Calculated density and mean nearest-neighbour distance of crystals of space group Pnma

This exercise uses 7 crystals of space group Pnma. Their density and mean nearest-neighbour distance come from calculations with PET-OMAD-S in UPET 0.3.1.

```
crystal  density (g/cm³)  mean nearest-neighbour distance (Å)
Na2S                2.05                                2.775
TaIrSi             15.28                                2.477
BiF3                8.30                                2.375
AgAuS               9.36                                2.388
K2S3                2.22                                2.507
In2Se3              5.48                                2.595
AlGa                4.54                                2.654
```

Crystals with a larger mean nearest-neighbour distance mostly have a lower density. TaIrSi has a larger mean nearest-neighbour distance than BiF3 (2.477 Å against 2.375 Å). Yet its density is higher: 15.28 g/cm³ against 8.30 g/cm³. The mean nearest-neighbour distance ranges from 2.375 Å for BiF3 to 2.775 Å for Na2S.